# Crystals that contain iodine compared by minimum direct gap and formation energy

Values: minimum direct gap and formation energy of 12 crystals that contain iodine, obtained from PBE+D3 calculations run in SIESTA 5.4.2. The mean atomic mass follows directly from the formula.

\begin{tabular}{lrrrr}
\hline
crystal & structure & mean atomic mass (u) & minimum direct gap (eV) & formation energy (eV/atom) \\
\hline
AgAuIBr & P3m1 & 127.91 & 0.215 & -0.264 \\
Mg3CdI2N2 & Cmm2 & 58.39 & 1.017 & -0.685 \\
InAgI4 & P2/m & 121.71 & 0.776 & -0.746 \\
AsI3 & R-3 & 113.91 & 1.939 & -0.759 \\
SbI3 & R-3 & 125.62 & 2.021 & -0.897 \\
CdI2 & R3m & 122.07 & 2.456 & -0.953 \\
CdI2 & P6\_3mc & 122.07 & 2.402 & -0.954 \\
CdI2 & CdI2 type & 122.07 & 2.619 & -0.955 \\
BiI3 & R-3 & 147.42 & 2.336 & -1.004 \\
Na6CdI8 & Fm-3m & 84.37 & 2.528 & -1.509 \\
LaIO & P4/nmm & 93.94 & 3.196 & -2.994 \\
BaCaI2F2 & R3m & 78.20 & 3.722 & -3.097 \\
\hline
\end{tabular}

The formation energy ranges from -3.097 eV/atom for BaCaI2F2 to -0.264 eV/atom for AgAuIBr. Where the minimum direct gap is larger, the formation energy tends to be lower. The trend fails for CdI2 (R3m) against BiI3. With the larger minimum direct gap (2.456 eV against 2.336 eV), CdI2 (R3m) has the higher formation energy (-0.953 eV/atom against -1.004 eV/atom). For AsI3 -0.759 eV/atom, SbI3 -0.897 eV/atom, BiI3 -1.004 eV/atom, where only one element changes down its group, the formation energy declines at each step.